# Band gaps across a set of crystals that contain gallium

For 11 crystals that contain gallium, the table gives the band gaps obtained from LAK calculations in VASP. Before these calculations, all structures were relaxed with PBE. The mean atomic mass is not a calculated result but follows from the formula.

```
crystal,structure,mean atomic mass (u),band gap (eV)
Hf3Ga2W3,R32,153.30,0.00
Ga2In2Bi3As,R3m,133.87,0.00
GaNi2Bi,Pmn2_1,99.02,0.00
Al4GaIn2Sb7,Imm2,89.97,0.93
Ga2Se3,Cc,75.27,1.74
Al6GaAs6N,Imm2,49.65,1.66
GaInO3,R32,46.51,2.29
Al4Ga4P3N5,Pm,34.36,0.17
AlGaO3,R3,28.94,4.57
Al5GaN6,Cm,24.06,4.62
Al2GaP3O12,C2,22.70,5.57
```

Taken over the whole table, a smaller band gap is mostly found together with a higher mean atomic mass. With a mean atomic mass of 75.27 u, Ga2Se3 exceeds Al4Ga4P3N5 (34.36 u) in this respect, yet the band gap of Ga2Se3, 1.74 eV, is larger than that of Al4Ga4P3N5, 0.17 eV. The 3 crystals that contain oxygen have a mean band gap of 4.14 eV, the others one of 1.14 eV.